These 8 crystals of space group P3m1 are listed with their shear modulus, maximum zone-centre phonon frequency without LO shift and elastic constant C11, which we calculated with SevenNet-0 in SevenNet 0.13.0.

| crystal | shear modulus (GPa) | max. phonon at Γ, no LO shift (cm⁻¹) | C11 (GPa) |
|---|---|---|---|
| YScN2 | 48.55 | 496 | 184 |
| MgZn3Se4 | 20.76 | 280 | 82 |
| TaWMoN3 | 99.59 | 633 | 505 |
| AlGa3In2P6 | 28.68 | 384 | 108 |
| GaInCuAgO4 | 31.08 | 698 | 163 |
| Zr2HfTi3N6 | 109.79 | 553 | 414 |
| ZrHfSnSe6 | 15.53 | 165 | 82 |
| GaIn3Sb2As2 | 13.28 | 192 | 52 |

Looking at maximum zone-centre phonon frequency without LO shift, the range runs from 165 cm⁻¹ for ZrHfSnSe6 up to 698 cm⁻¹ for GaInCuAgO4. Crystals with a higher elastic constant C11 tend to have a higher maximum zone-centre phonon frequency without LO shift as well, though not in every case. Compare Zr2HfTi3N6 and GaInCuAgO4. The elastic constant C11 of Zr2HfTi3N6 is higher (414 GPa against 163 GPa), but its maximum zone-centre phonon frequency without LO shift is lower (553 cm⁻¹ against 698 cm⁻¹).